Table of maximum atomic spin moment and density of states near the Fermi level for a set of crystals that contain vanadium

Calculations with revPBE in GPAW have now been completed for 11 crystals that contain vanadium, and the table presents the resulting maximum atomic spin moment and density of states near the Fermi level. The geometries were not relaxed in the present calculations. They had been relaxed earlier with PBEsol.

```json
[
  {"crystal": "VMnBi2Br2", "structure": "Pm", "max. spin moment of an atom (μB)": 3.8, "DOS within 0.2 eV of the Fermi level (states/eV per atom)": 0.60},
  {"crystal": "NbVO4", "structure": "Cmmm", "max. spin moment of an atom (μB)": 1.5, "DOS within 0.2 eV of the Fermi level (states/eV per atom)": 0.54},
  {"crystal": "Sr2VSbO6", "structure": "P4/mmm", "max. spin moment of an atom (μB)": 1.4, "DOS within 0.2 eV of the Fermi level (states/eV per atom)": 0.24},
  {"crystal": "ScV3As5", "structure": "P-62m", "max. spin moment of an atom (μB)": 1.1, "DOS within 0.2 eV of the Fermi level (states/eV per atom)": 0.80},
  {"crystal": "HfVO4", "structure": "P4/mmm", "max. spin moment of an atom (μB)": 1.1, "DOS within 0.2 eV of the Fermi level (states/eV per atom)": 0.33},
  {"crystal": "ZrVCN", "structure": "P3m1", "max. spin moment of an atom (μB)": 0.4, "DOS within 0.2 eV of the Fermi level (states/eV per atom)": 0.63},
  {"crystal": "VSn2SbO6", "structure": "Pmm2", "max. spin moment of an atom (μB)": 0.8, "DOS within 0.2 eV of the Fermi level (states/eV per atom)": 0.23},
  {"crystal": "VGaGeC", "structure": "R3m", "max. spin moment of an atom (μB)": 0.4, "DOS within 0.2 eV of the Fermi level (states/eV per atom)": 0.68},
  {"crystal": "VPtSi", "structure": "half-Heusler", "max. spin moment of an atom (μB)": 1.0, "DOS within 0.2 eV of the Fermi level (states/eV per atom)": 0.76},
  {"crystal": "VInO3", "structure": "R3c", "max. spin moment of an atom (μB)": 1.8, "DOS within 0.2 eV of the Fermi level (states/eV per atom)": 0.60},
  {"crystal": "VPb2SbO6", "structure": "Pmm2", "max. spin moment of an atom (μB)": 1.2, "DOS within 0.2 eV of the Fermi level (states/eV per atom)": 0.29}
]
```

Within this set of crystals, the density of states near the Fermi level gives no reliable indication of the maximum atomic spin moment.